For this exercise, the maximum shift of a host atom and defect formation energy of 9 platinum interstitials were calculated with PBE, using VASP, and collected in the table below.

| crystal | crystal structure | defect | max. shift of a host atom (Å) | defect formation energy (eV) |
|---|---|---|---|---|
| Al3CuPt | P-3m1 | Pt interstitial, cell of 31 atoms | 2.85 | −1.66 |
| Pt | fcc | Pt interstitial, cell of 28 atoms | 0.39 | 7.62 |
| Pt4Si3Ge | Pmc2_1 | Pt interstitial, cell of 33 atoms | 0.51 | 1.51 |
| Na2PtO2 | Immm | Pt interstitial, −1.2% biaxial strain in the (001) plane, cell of 36 atoms | 0.25 | 4.01 |
| PtSi | Pnma | Pt interstitial, cell of 33 atoms | 0.38 | 3.14 |
| CdPt5As | P4/mmm | Pt interstitial, cell of 29 atoms | 0.13 | 1.88 |
| CaZrPt6 | P4/mmm | Pt interstitial, cell of 33 atoms | 1.13 | 3.10 |
| Pt4Si3Ge3 | P-6m2 | Pt interstitial, cell of 31 atoms | 0.25 | 1.48 |
| ZnPt5P | P4/mmm | Pt interstitial, cell of 29 atoms | 1.67 | 3.52 |

Sorting the crystals by defect formation energy left their maximum shift of a host atom values in no recognisable order.